## Change in volume per atom and distance to the site's neighbours of point defects in crystals that contain silicon

Calculations with r2SCAN+SOC in the unnamed code give the change in volume per atom and distance to the site's neighbours of the 8 point defects in crystals that contain silicon shown in the table.

| crystal | crystal structure | defect | change in volume (%) | mean distance to neighbours (Å) |
|---|---|---|---|---|
| WSiGe | I4mm | 20% In | 4.286 | 2.7714 |
| Pt2Si | P-62m | 8.33% Ni | -1.273 | 2.7150 |
| ThSi2 | I4_1/amd | 25% La | 1.352 | 3.1898 |
| WSi2 | P6_222 | 5.56% S | 0.873 | 2.6448 |
| NiSi2 | fluorite | Mg-doped, cell of 48 atoms | 0.763 | 2.4578 |
| Cr3Si | Pm-3n | Cu-doped, cell of 32 atoms | 0.406 | 2.6201 |
| BaSi2 | P6/mmm | K-doped, cell of 36 atoms | -0.473 | 3.5172 |
| MoSi2 | I4/mmm | Ge-doped, cell of 27 atoms | 0.691 | 2.6402 |

The distance to the site's neighbours ranges from 2.4578 Å for Mg-doped NiSi2 to 3.5172 Å for K-doped BaSi2. The distance to the site's neighbours and the change in volume per atom show no clear relation in this table.